### Heat capacity at 300 K, basal-plane thermal expansion coefficient at 300 K and volume per atom of crystals that contain hafnium

The values below are calculated, not measured. They give the heat capacity at 300 K, basal-plane thermal expansion coefficient at 300 K and volume per atom of 8 crystals that contain hafnium, from PBEsol runs in Quantum ESPRESSO.

| crystal | isobaric heat capacity at 300 K (J/(K·mol of atoms)) | basal-plane thermal expansion coefficient at 300 K (×10⁻⁶/K) | volume per atom (Å³) |
|---|---|---|---|
| HfAu2 (I4/mmm) | 25.2 | 9.7 | 17.88 |
| ZrHfGe2 (P4/mmm) | 23.9 | 8.1 | 19.55 |
| Hf3TiN4 (P4/mmm) | 19.9 | 7.0 | 10.95 |
| ZrHf3N4 (P4/mmm) | 20.0 | 6.3 | 11.47 |
| HfTiCN (P4/mmm) | 18.9 | 6.0 | 10.77 |
| ZrHfB2 (P4/mmm) | 20.6 | 5.8 | 14.06 |
| HfTaC2 (P4/mmm) | 18.8 | 5.5 | 11.52 |
| ZrHfC2 (P4/mmm) | 18.9 | 5.4 | 12.48 |

In most cases, a crystal with a larger basal-plane thermal expansion coefficient at 300 K also has a higher heat capacity at 300 K. This is a tendency, not a law. Among the departures from this tendency is Hf3TiN4. Its basal-plane thermal expansion coefficient at 300 K of 7.0 ×10⁻⁶/K exceeds the 5.8 ×10⁻⁶/K of ZrHfB2, whereas its heat capacity at 300 K (19.9 J/(K·mol of atoms)) is lower than the 20.6 J/(K·mol of atoms) found for ZrHfB2. HfAu2 has the highest heat capacity at 300 K in the table, 25.2 J/(K·mol of atoms). HfTaC2 has the lowest, 18.8 J/(K·mol of atoms).